Table of distance to the site's neighbours and change in volume per atom: point defects in crystals that contain arsenic

This table holds distance to the site's neighbours and change in volume per atom of 8 point defects in crystals that contain arsenic, all worked out by calculation in SevenNet with SevenNet-l3i5.

```
crystal	crystal structure	defect	mean distance to neighbours (Å)	change in volume (%)
Ga2In2Sb3As	Cm	Cd-doped, cell of 32 atoms	2.797	1.3
In2SbAs	R3m	Cd-doped, cell of 28 atoms	2.750	-0.5
Al3Ga3As5P	P3m1	Te-doped, cell of 48 atoms	2.669	1.1
InAs	zinc blende	Se-doped, cell of 32 atoms	2.648	0.3
AlIn2AsP2	P3m1	Ge-doped, cell of 24 atoms	2.611	0.1
Al2Ga4As3P3	Pm	Se-doped, cell of 24 atoms	2.566	1.8
GaIn3AsN3	Cm	C-doped, +1% biaxial strain in the (11-20) plane, cell of 32 atoms	2.138	-0.7
AlGaAsN	P3m1	12.5% Ge	1.921	0.7
```

In this set, the distance to the site's neighbours does not follow the change in volume per atom in any clear way. Among the crystals, the 5 that contain indium average 0.1 % in change in volume per atom. The others average 1.2 %. Se-doped Al2Ga4As3P3 has the largest change in volume per atom in the table, at 1.8 %, and C-doped GaIn3AsN3 the smallest, at −0.7 %.